This table holds calculated formation energy and effective electron mass for 15 crystals of four elements. The calculations used PBEsol and were run in Quantum ESPRESSO. Unlike the other columns, the mean atomic mass follows from the formula alone and needs no calculation.

```
crystal	structure	formation energy (eV/atom)	mean atomic mass (u)	electron mass (mₑ)
Zn4PbTe4Se	R3m	-0.34	106	0.613
Zn2Cd3Se2S3	Cm	-0.65	72	0.100
Y2ScGaN4	R-3m	-1.44	44	0.305
Sc3AlBN5	Cm	-1.42	24	0.537
AlGa3In2N6	P31m	-0.53	46	0.139
LaTi2TaO8	I-4m2	-3.04	45	1.057
AlInAsP	Pmm2	-0.34	62	0.101
MgGaInO4	R3m	-2.09	39	0.244
Mg2Cd4Te5Se	Pmm2	-0.54	101	0.102
Li3AgH4F8	R-3m	-2.07	18	0.690
Y2ScInN4	R-3m	-1.41	49	0.395
YInSeS	R3m	-1.35	79	0.540
Zr2HfSi3N8	P1	-1.27	40	1.064
Mg2ZnBe2O5	Imm2	-2.39	21	0.396
Li3Ag3I5Br	P3m1	-0.86	88	0.429
```

Crystals with a higher mean atomic mass mostly have a higher formation energy as well. An exception to this is LaTi2TaO8. Its mean atomic mass (45 u) is higher than that of Sc3AlBN5 (24 u), yet its formation energy (-3.04 eV/atom) is lower than the -1.42 eV/atom of Sc3AlBN5. I found a further exception in YInSeS and AlGa3In2N6. The mean atomic mass of YInSeS is higher (79 u versus 46 u for AlGa3In2N6), but its formation energy is lower than that of AlGa3In2N6 (-1.35 eV/atom versus -0.53 eV/atom). I split the table into the 3 crystals that contain oxygen and the others. The mean formation energy is -2.51 eV/atom in the first group and -1.02 eV/atom in the second.

Not all of these crystals are known to be makeable, and some exist only on paper. Calculations like these do not settle that.